## Calculated mean nearest-neighbour distance and surface energy of films that contain yttrium

The following table contains 12 films that contain yttrium. For each, the mean nearest-neighbour distance and surface energy were computed with PET-OMAD-S in UPET.

| crystal | crystal structure | film | mean nearest-neighbour distance (Å) | surface energy (J/m²) |
|---|---|---|---|---|
| YSb(001) | rock salt | 9.3 Å | 3.01 | 0.63 |
| YAlInN3(11-20) | P3m1 | 9.7 Å | 2.06 | 1.65 |
| YAuSn(110) | half-Heusler | 9.4 Å | 2.81 | 1.28 |
| YSn3(111) | Cu3Au type | 5.4 Å | 3.18 | 0.58 |
| YAlGe(100) | Cmcm | 4.1 Å | 2.70 | 1.27 |
| Y2SeO2(11-20) | P-3m1 | 5.8 Å | 2.32 | 1.16 |
| YIn3(111) | Cu3Au type | 8.1 Å | 3.16 | 0.80 |
| YSc2N3(110) | I4/mmm | 4.6 Å | 2.15 | 1.11 |
| YScN2(110) | P4/mmm | 11.7 Å | 2.26 | 1.07 |
| YInN2(11-20) | R-3m | 3.4 Å | 2.13 | 1.53 |
| YAlO3(11-20) | R-3c | 5.3 Å | 1.91 | 1.28 |
| YGa2Pt2(100) | I4/mmm | 6.2 Å | 2.58 | 1.45 |

Of the crystals in the table, YSn3(111) has the largest mean nearest-neighbour distance at 3.18 Å, and YAlO3(11-20) the smallest at 1.91 Å. As a rule, the crystals whose mean nearest-neighbour distance is larger are those whose surface energy is lower. The tendency is not without exceptions.

One departure from the trend concerns YAuSn(110) and YScN2(110). With a mean nearest-neighbour distance of 2.81 Å, YAuSn(110) lies above YScN2(110) at 2.26 Å, but its surface energy, 1.28 J/m², is higher than that of YScN2(110), 1.07 J/m². The tendency likewise fails for YGa2Pt2(100) relative to YSc2N3(110). With values of 2.58 Å and 2.15 Å, the mean nearest-neighbour distance of YGa2Pt2(100) is larger, whereas its surface energy (1.45 J/m²) is higher than that of YSc2N3(110) (1.11 J/m²).